**Computed band gap, mean nearest-neighbour distance and density in crystals of space group R-3m**

Calculations with rSCAN, performed in VASP, provide the band gap, mean nearest-neighbour distance and density of the 8 crystals of space group R-3m gathered in the following table. Note that the mean atomic mass is determined by the composition, not by the calculations.

| crystal | band gap (eV) | mean nearest-neighbour distance (Å) | mean atomic mass (u) | density (g/cm³) |
|---|---|---|---|---|
| Li5NCl2 | 2.516 | 2.18 | 14.95 | 1.844 |
| Ba2PCl | 1.420 | 3.23 | 85.27 | 4.000 |
| Ba2AsCl | 1.361 | 3.28 | 96.26 | 4.360 |
| Ba2NCl | 1.241 | 2.92 | 81.03 | 4.867 |
| Ba2SbCl | 1.111 | 3.42 | 107.97 | 4.466 |
| Zr2Hf2TiN5 | 0.000 | 2.23 | 65.73 | 9.639 |
| GeBi2Te2Se2 | 0.000 | 2.91 | 129.10 | 7.423 |
| Ta2NbB6 | 0.000 | 2.00 | 57.74 | 10.427 |

The band gap and the density broadly move in opposite directions: where the band gap is larger, the density is usually lower. Among the departures from this tendency is Ba2NCl. Its band gap of 1.241 eV exceeds the 1.111 eV of Ba2SbCl, whereas its density (4.867 g/cm³) is higher than the 4.466 g/cm³ found for Ba2SbCl. For the 5 entries that contain chlorine, the mean band gap comes to 1.530 eV. The other entries average 0.000 eV.